The net spin moments per atom of selected crystals of space group P3m1, as calculated

For 12 crystals of space group P3m1, we report the net spin moments per atom as obtained from calculations with HSE06, run in VASP 6.6.1. The geometries come from an earlier relaxation with PBEsol and were kept as they were for the present calculations. No calculation is needed for the mean atomic mass, which is obtained from the composition given by the formula.

\begin{tabular}{lrr}
\hline
crystal & net moment per atom (μB) & mean atomic mass (u) \\
\hline
FePb2TeSe2 & 0.662 & 126.0 \\
MnHgTeSe & 1.249 & 115.5 \\
MnCd3As2I2 & 0.625 & 99.5 \\
MnHgSeS & 1.250 & 91.6 \\
Mn2TeSe & 2.500 & 79.1 \\
Mn6TeSe4S & 2.500 & 67.1 \\
ZrHfCrN3 & 0.000 & 60.6 \\
GdYO3 & 1.400 & 58.8 \\
Cr2SeS & 2.000 & 53.8 \\
MgCoAsCl & 0.445 & 48.4 \\
TiNbCrN3 & 0.425 & 39.1 \\
MgCo2O3 & 1.000 & 31.7 \\
\hline
\end{tabular}

No clear trend connects the net spin moment per atom with the mean atomic mass here. Taken together, the 6 crystals in the table that contain selenium reach a mean net spin moment per atom of 1.694 μB, while the others average 0.649 μB.